## Crystals of space group Cmmm that contain carbon: lattice parameter b and density of states near the Fermi level

Here we collect calculated values of the lattice parameter b and density of states near the Fermi level for 21 crystals of space group Cmmm that contain carbon. Every value comes from PBEsol calculations run in the unnamed code.

```
crystal   b (Å)  DOS within 0.2 eV of the Fermi level (states/eV per atom)
HfTiC    7.6391                                                       0.59
Ti4CN3   8.4600                                                       0.36
Ta3VC4   8.7418                                                       0.37
ZrTi3C4  8.7894                                                       0.15
Mo4C3    8.4772                                                       0.42
W4C3     8.5541                                                       0.38
Zr4C3O   9.2684                                                       0.25
Hf4C3O   9.1602                                                       0.22
ZrHf3C4  9.2442                                                       0.14
V4C3O    8.2895                                                       0.49
Ti4C3    8.5456                                                       0.43
V4C3     8.1936                                                       0.58
TiTa3C4  8.8210                                                       0.30
ZrNb3C4  8.9986                                                       0.35
Zr4CN3   9.1665                                                       0.30
TiWC     7.0247                                                       0.51
Hf4CN3   9.0591                                                       0.27
Ta3NbC4  8.8749                                                       0.33
Zr3NbC4  9.2124                                                       0.24
Ti4C3O   8.5494                                                       0.31
ZrTa3C4  8.9836                                                       0.30
```

The highest density of states near the Fermi level in the table belongs to HfTiC, at 0.59 states/eV per atom, and the lowest to ZrHf3C4, at 0.14 states/eV per atom. The density of states near the Fermi level and the lattice parameter b tend to move in opposite directions: a higher density of states near the Fermi level mostly goes with a smaller lattice parameter b. Compare Zr4CN3 with ZrTi3C4. The density of states near the Fermi level is 0.30 states/eV per atom for Zr4CN3 and 0.15 states/eV per atom for ZrTi3C4, so Zr4CN3 has the higher density of states near the Fermi level, but its lattice parameter b is larger: 9.1665 Å against 8.7894 Å. Another counter-example is given by ZrNb3C4 and TiTa3C4. Although ZrNb3C4 has a higher density of states near the Fermi level (0.35 states/eV per atom, against 0.30 states/eV per atom for TiTa3C4), its lattice parameter b of 8.9986 Å is larger than the 8.8210 Å found for TiTa3C4. The series Ti4C3O 0.31 states/eV per atom, Zr4C3O 0.25 states/eV per atom, Hf4C3O 0.22 states/eV per atom replaces one element by the next one down its group, and the density of states near the Fermi level drops each time. Averaged over the 3 crystals that contain vanadium, the density of states near the Fermi level is 0.48 states/eV per atom. For the remaining crystals it is 0.33 states/eV per atom.